Calculations with VASP at the PBE level have now been completed for 14 crystals that contain fluorine, and the table gives their band gaps. As input, the calculations used structures previously relaxed with PBEsol. The mean atomic mass is not a calculated result but follows from the formula.

| crystal | structure | band gap (eV) | mean atomic mass (u) |
|---|---|---|---|
| KCrF3 | I4/mcm | 0.0 | 30 |
| Ga2SbF | R-3m | 0.0 | 70 |
| RbKRhF6 | F-43m | 0.0 | 38 |
| TaNbS2F4 | P4/mmm | 0.0 | 52 |
| LiTaF3 | P6_3/mmc | 0.0 | 49 |
| CuAsF4 | Cmmm | 0.0 | 36 |
| AuAsF4 | Cmmm | 0.4 | 58 |
| AgAsF4 | Cmmm | 1.4 | 43 |
| Li2AgF3 | P-3m1 | 2.1 | 30 |
| CaHgF4 | Cmmm | 2.6 | 53 |
| Ba4I3ClF4 | I4mm | 4.1 | 87 |
| Li2TiF6 | P4_2/mnm | 4.6 | 20 |
| Sr2CaF6 | Immm | 7.1 | 37 |
| SrF2 | Pnma | 7.4 | 42 |

No steady trend in band gap appears down the group in CuAsF4 0.0 eV, AgAsF4 1.4 eV, AuAsF4 0.4 eV. As far as this table goes, knowing the mean atomic mass says little about the band gap.